Results for crystals of space group I-4m2 that contain phosphorus: band gap and volume per atom

Using VASP with r2SCAN, we computed the band gap and volume per atom of 10 crystals of space group I-4m2 that contain phosphorus. The table gives the values.

| crystal | band gap (eV) | volume per atom (Å³) |
|---|---|---|
| Ga2SbP3 | 0.00 | 23.4 |
| LuCoCuP2 | 0.00 | 13.7 |
| In2BBi2P | 0.00 | 28.0 |
| In5As4P | 0.25 | 27.9 |
| AlB2P3 | 0.88 | 14.3 |
| B7P2N5 | 0.97 | 7.4 |
| B3AsP2 | 1.26 | 12.3 |
| Al2InAs2P | 1.70 | 23.7 |
| Al5As3P2 | 1.76 | 21.9 |
| Al3As2P | 1.80 | 22.0 |

Sorting the crystals by volume per atom did not bring the band gap into any clear order. Averaged over the 4 crystals that contain aluminium, the band gap was 1.53 eV. For the remaining crystals the mean was 0.41 eV. Ga2SbP3 and Al2InAs2P had nearly the same volume per atom (23.4 Å³ and 23.7 Å³) but clearly different band gaps (0.00 eV and 1.70 eV).